For this exercise we take 12 crystals that contain molybdenum and tabulate their shear modulus, mean nearest-neighbour distance and Poisson's ratio. Every value was calculated with HSE06, using the unnamed code.

| crystal | structure | shear modulus (GPa) | mean nearest-neighbour distance (Å) | Poisson's ratio |
|---|---|---|---|---|
| WMoN2 | P3m1 | 85 | 1.97 | 0.373 |
| Al2Ru3Mo3 | R32 | 101 | 2.48 | 0.325 |
| Ni2Mo | Immm | 109 | 2.51 | 0.316 |
| NiMo3 | Pm-3n | 114 | 2.49 | 0.318 |
| Mo3As2P | P-62c | 136 | 2.49 | 0.247 |
| MoAs | NiAs type | 137 | 2.54 | 0.231 |
| MoP2 | C2/m | 137 | 2.37 | 0.226 |
| TaMoSi | P-62m | 140 | 2.55 | 0.266 |
| Pt2WMo | P4/mmm | 165 | 2.69 | 0.278 |
| MoP | NiAs type | 169 | 2.44 | 0.221 |
| MoC | NiAs type | 226 | 2.19 | 0.253 |
| TaMo3N4 | P-3m1 | 248 | 2.15 | 0.236 |

Knowing the mean nearest-neighbour distance of a crystal in this table tells us little about its Poisson's ratio. Looking down the mean nearest-neighbour distance column, the values run from 1.97 Å for WMoN2 up to 2.69 Å for Pt2WMo.